This entry records effective hole mass, effective electron mass and lattice parameter a for 11 crystals of space group P3m1. None of the values are measured: each comes from an rSCAN calculation in GPAW 26.7.0. Whether every crystal here can actually be made is not something these calculations tell us. Some are known only on paper.

```
crystal    hole mass (mₑ)  electron mass (mₑ)  a (Å)
Al2GaInN4            0.71               0.227   3.23
B3AsP2               0.25               0.303   3.26
AlBSbP               0.27               0.266   3.76
GaBSbP               0.23               0.360   3.76
InBSbP               0.19               0.266   3.89
Al3AsP2              0.33               0.327   3.92
ZnHgS2               0.31               0.113   3.96
Ga5InAs6             0.12               0.037   4.06
MgZnSe2              0.43               0.167   4.09
MgHgS2               0.41               0.155   4.11
Zn3Te2Se             0.24               0.130   4.22
```

Sorting by lattice parameter a does not bring the effective hole mass into any recognisable order here. The effective hole mass drops steadily down the group in AlBSbP 0.27 mₑ, GaBSbP 0.23 mₑ, InBSbP 0.19 mₑ, the rest of the formula staying the same. Of the crystals listed, Al2GaInN4 has the largest effective hole mass, at 0.71 mₑ, whilst Ga5InAs6 has the smallest, at 0.12 mₑ. Nearly matching lattice parameter a values, 4.06 Å for Ga5InAs6 and 4.09 Å for MgZnSe2, sit alongside a clear difference in effective hole mass, 0.12 mₑ against 0.43 mₑ.